Calculated values of band gap and lattice parameter a are given for 16 crystals of space group Imma that contain oxygen. All calculations were carried out in SIESTA at the PBE level.

```
crystal   band gap (eV)  a (Å)
GaInCdO4          0.974   6.31
MgZnSnO4          0.790   6.18
InGaZnO4          1.467   6.16
MgGa2O4           2.245   5.93
Cr2NiO4           0.000   5.89
SrZrO3            3.484   5.86
ZnAlGaO4          3.002   5.85
SrHfO3            3.922   5.84
ZnNi2O4           0.000   5.82
SrSnO3            1.341   5.81
MgZnSiO4          2.957   5.77
SrNbO3            0.000   5.73
PdPbO2            0.000   5.54
LaCoO3            0.000   5.43
LaAlO3            3.688   5.41
PdGeO2            0.000   5.25
```

From these values, no systematic dependence of the band gap on the lattice parameter a can be identified. Although the lattice parameter a is almost equal for LaCoO3 and LaAlO3, at 5.43 Å and 5.41 Å, the band gap differs markedly: 0.000 eV for LaCoO3 against 3.688 eV for LaAlO3.